In the table, 8 crystals of space group R3m are listed together with their density of states near the Fermi level and volume per atom, obtained from PBE calculations performed in CP2K 2026.2.

| crystal | DOS within 0.2 eV of the Fermi level (states/eV per atom) | volume per atom (Å³) |
|---|---|---|
| SiGe2Sn | 0.06 | 26.0 |
| ZnGeAs2 | 0.17 | 24.0 |
| Si3Ge4Pb2C | 0.21 | 23.4 |
| Si3Ge3Pb2C2 | 0.20 | 20.7 |
| TiTaSiC | 0.58 | 13.6 |
| Hf2NbN2 | 0.37 | 13.4 |
| TaSiC2 | 0.37 | 12.3 |
| TiNb4C2N3 | 0.42 | 10.9 |

Of the crystals listed, TiTaSiC has the highest density of states near the Fermi level, 0.58 states/eV per atom, and SiGe2Sn has the lowest density of states near the Fermi level, 0.06 states/eV per atom. The volumes per atom roughly run against the densities of states near the Fermi level, with the smaller volumes per atom found mostly among the crystals of higher density of states near the Fermi level.

A counterexample is TiTaSiC, whose density of states near the Fermi level (0.58 states/eV per atom) is higher than that of TaSiC2 (0.37 states/eV per atom) but whose volume per atom (13.6 Å³) is larger than the value for TaSiC2 (12.3 Å³). The 4 crystals that contain germanium have a mean density of states near the Fermi level of 0.16 states/eV per atom, against 0.43 states/eV per atom for the rest.